Crystals that contain tungsten: effective electron mass, minimum direct gap and volume per atom

Here we list 9 crystals that contain tungsten together with their effective electron mass, minimum direct gap and volume per atom. The values are results of r2SCAN calculations that we run in the unnamed plane-wave code. The mean atomic mass is not a calculated result. It follows from the formula.

| crystal | electron mass (mₑ) | minimum direct gap (eV) | mean atomic mass (u) | volume per atom (Å³) |
|---|---|---|---|---|
| CaWS4 (I4_1/a) | 0.87 | 1.2 | 59 | 24.4 |
| WSnO5 (Cm) | 1.70 | 2.6 | 55 | 12.8 |
| Zn2CdWO6 (Imm2) | 0.46 | 1.8 | 52 | 15.0 |
| W3SeO12 (Pmm2) | 0.59 | 1.5 | 51 | 13.4 |
| Sr2MgWO6 (I4/m) | 1.22 | 3.5 | 48 | 12.4 |
| WMoO6 (P42_12) | 0.25 | 0.8 | 47 | 13.6 |
| MgWO4 (I4_1/amd) | 1.67 | 5.0 | 45 | 12.7 |
| Mg2CdWO6 (Imm2) | 0.57 | 2.2 | 44 | 14.9 |
| Li2TiWO6 (P4/m) | 0.52 | 2.3 | 34 | 10.6 |

- Most crystals that have a larger effective electron mass also show a larger minimum direct gap.
- Compare CaWS4 with Li2TiWO6: CaWS4 has the larger effective electron mass, 0.87 mₑ against 0.52 mₑ, while its minimum direct gap of 1.2 eV is smaller than the 2.3 eV of Li2TiWO6.
- The effective electron mass of WSnO5 (1.70 mₑ) is close to that of MgWO4 (1.67 mₑ), while their minimum direct gaps differ clearly: 2.6 eV against 5.0 eV.